## Calculated gap between filled and empty levels and maximum atomic spin moment of point defects in crystals that contain boron

The table lists the gap between filled and empty levels and maximum atomic spin moment of 11 point defects in crystals that contain boron, which we calculate with LDA in CP2K. We take the crystal structures as relaxed with r2SCAN and do not relax them again.

\begin{tabular}{lrrrr}
\hline
crystal & crystal structure & defect & gap between filled and empty levels (eV) & max. spin moment of an atom (μB) \\
\hline
AlBN2 & P3m1 & Ge-doped, cell of 36 atoms & 0.02 & 0.40 \\
B2PN & R3m & P vacancy, cell of 51 atoms & 0.62 & 0.81 \\
BP & – & O-doped, sheet, cell of 32 atoms & 0.00 & 0.12 \\
Na3BN2 & P2\_1/c & B interstitial, cell of 25 atoms & 0.27 & 0.41 \\
Al2B3N5 & R3m & Pb-doped, cell of 40 atoms & 0.10 & 0.38 \\
AlGaB4N6 & Cm & Pb-doped, cell of 72 atoms & 0.20 & 0.41 \\
AlBO3 & R-3c & 4.17\% P & 0.65 & 0.81 \\
GaBO3 & R-3c & B vacancy, cell of 39 atoms & 0.23 & 0.88 \\
BN & – & 11.1\% Si, sheet & 1.32 & 0.76 \\
Ni20Sn3B6 & Fm-3m & Ni vacancy (14-fold site), cell of 28 atoms & 0.00 & 0.00 \\
Al3BN4 & Cmc2\_1 & Fe-doped, cell of 48 atoms & 0.76 & 3.79 \\
\hline
\end{tabular}

Fe-doped Al3BN4 has the largest maximum atomic spin moment in the table (3.79 μB), and the Ni vacancy in Ni20Sn3B6 has the smallest maximum atomic spin moment (0.00 μB). Sorting by maximum atomic spin moment, we find that the gap between filled and empty levels mostly rises along with it. The B vacancy in GaBO3 departs from this tendency. Its maximum atomic spin moment is larger than that of BN with 11.1% Si (0.88 μB against 0.76 μB), but its gap between filled and empty levels is smaller (0.23 eV against 1.32 eV).